### Table of Fermi velocity, degree of spin polarisation near the Fermi level and density of states near the Fermi level for crystals that contain cobalt

The following table holds calculated Fermi velocity, degree of spin polarisation near the Fermi level and density of states near the Fermi level for 9 crystals that contain cobalt. The calculations used PBEsol and were run in GPAW.

```
crystal            mean Fermi velocity (×10⁵ m/s)  degree of spin polarisation (%)  DOS within 0.2 eV of the Fermi level (states/eV per atom)
ZnCoSO (P3m1)                                1.42                             85.9                                                        0.7
CoNi (Pmmn)                                  2.80                             71.8                                                        1.1
Co2NiPt (C2/m)                               3.02                             66.7                                                        1.0
Co2NiPt (I4/mmm)                             3.09                             68.4                                                        1.1
Co2Rh (CdI2 type)                            3.13                             28.8                                                        1.3
FeCo2Cu (P4/mmm)                             3.41                             50.0                                                        0.7
Co2Ag (I4/mmm)                               3.65                             59.2                                                        0.8
AlFeCo2 (P4/mmm)                             3.98                             18.7                                                        0.4
Zn2CoAu (P4/mmm)                             4.36                             14.2                                                        0.5
```

In most cases, where the Fermi velocity is higher, the degree of spin polarisation near the Fermi level is lower. Co2Ag and Co2Rh go against this tendency: Co2Ag has the higher Fermi velocity of the two (3.65 ×10⁵ m/s against 3.13 ×10⁵ m/s), yet its degree of spin polarisation near the Fermi level, 59.2 %, is higher than that of Co2Rh, 28.8 %. The degree of spin polarisation near the Fermi level ranges from 14.2 % for Zn2CoAu to 85.9 % for ZnCoSO.